We report the volume per atom and effective electron mass of 7 crystals of space group I-42d, calculated at the PBE level with VASP. The mean atomic mass is not a calculated result but follows directly from the formula.

\begin{tabular}{lrrr}
\hline
crystal & mean atomic mass (u) & volume per atom (Å³) & electron mass (mₑ) \\
\hline
ZnBeS2 & 34.6 & 17.1 & 0.4 \\
AgBO2 & 37.7 & 9.5 & 0.5 \\
Ge2SnN4 & 45.7 & 12.8 & 0.1 \\
LiInS2 & 46.5 & 23.3 & 0.3 \\
Sc2CdS4 & 47.2 & 21.3 & 0.8 \\
Y2CdS4 & 59.8 & 24.7 & 0.4 \\
KInSe2 & 78.0 & 34.5 & 0.3 \\
\hline
\end{tabular}

KInSe2 shows the largest volume per atom in the table, at 34.5 Å³, while AgBO2 shows the smallest, at 9.5 Å³. The mean atomic mass and the volume per atom broadly rise together: where the mean atomic mass is higher, the volume per atom is mostly larger.

An exception appears for AgBO2 and ZnBeS2, where AgBO2 has the higher mean atomic mass (37.7 u against 34.6 u) but a smaller volume per atom (9.5 Å³ against 17.1 Å³). With almost equal mean atomic masses of 45.7 u and 46.5 u, Ge2SnN4 and LiInS2 still differ clearly in volume per atom: 12.8 Å³ against 23.3 Å³.